Here are the calculated volume per atom and density of 12 crystals that contain tin. Method: LAK, run in VASP 6.6.1. The mean atomic mass was not computed. It is taken from each formula.

| crystal | mean atomic mass (u) | volume per atom (Å³) | density (g/cm³) |
|---|---|---|---|
| Pt2Sn (I4/mmm) | 169.62 | 20.19 | 13.9 |
| SnPb3S4 (C2/m) | 108.57 | 27.65 | 6.5 |
| Fe2RuSn (F-43m) | 82.87 | 15.15 | 9.1 |
| Ti2SnPb3O9 (Cm) | 65.34 | 13.42 | 8.1 |
| SnS2 (Fd-3m) | 60.94 | 24.14 | 4.2 |
| Si2Sn (antifluorite) | 58.29 | 23.28 | 4.2 |
| Cd4SiSnO8 (F-43m) | 51.74 | 13.27 | 6.5 |
| SrSnO3 (cubic perovskite) | 50.87 | 13.58 | 6.2 |
| NaLaSn2O6 (P4/mmm) | 49.53 | 13.47 | 6.1 |
| Sr2TiSnO6 (Pmm2) | 43.78 | 13.00 | 5.6 |
| Si7Sn (P-4m2) | 39.41 | 22.15 | 3.0 |
| SnC7 (P-43m) | 25.35 | 8.29 | 5.1 |

Where the mean atomic mass is higher, the density is usually higher too. SnS2 and NaLaSn2O6 break the trend. With 60.94 u, the mean atomic mass of SnS2 is higher than the 49.53 u of NaLaSn2O6. The density of SnS2 is lower, though: 4.2 g/cm³ against 6.1 g/cm³. SnS2 has heavier atoms but is less dense than NaLaSn2O6. The reason is that its atoms take up more room: 24.14 Å³ per atom against 13.47 Å³. Density is mean atomic mass over volume per atom. Of all crystals here, Pt2Sn has the highest density (13.9 g/cm³) and Si7Sn the lowest density (3.0 g/cm³).

Not all of these crystals may be possible to make. Some are known only from calculations.